The table lists elastic constant C33, elastic constant C13 and band gap for 9 crystals that contain zinc, calculated with PBEsol in VASP 6.6.1.

| crystal | C33 (GPa) | C13 (GPa) | band gap (eV) |
|---|---|---|---|
| KZn4As3 (P4/mmm) | 48.5 | 18 | 0.00 |
| ZnHg2Te3 (I-4m2) | 57.0 | 38 | 0.00 |
| MgZn3Se4 (P-4m2) | 81.5 | 50 | 1.48 |
| MgZn2SeS2 (I-4m2) | 88.3 | 56 | 1.93 |
| ZnSnAs2 (I-42d) | 90.8 | 47 | 0.00 |
| ZnHgS2 (R3m) | 121.2 | 48 | 0.35 |
| Zn2BeCd3S6 (P3m1) | 141.6 | 48 | 1.40 |
| MgZnO2 (I4_1/amd) | 262.4 | 128 | 1.85 |
| ZnSiN2 (P3m1) | 401.7 | 91 | 0.72 |

The 3 crystals that contain magnesium have a mean band gap of 1.75 eV, compared with 0.41 eV for the others. As a rule, though not without exceptions, the elastic constant C13 is higher for crystals whose band gap is larger. The comparison of MgZn3Se4 with ZnSiN2 runs against the tendency: the band gap of MgZn3Se4 is larger (1.48 eV against 0.72 eV), whereas its elastic constant C13 is lower (50 GPa against 91 GPa).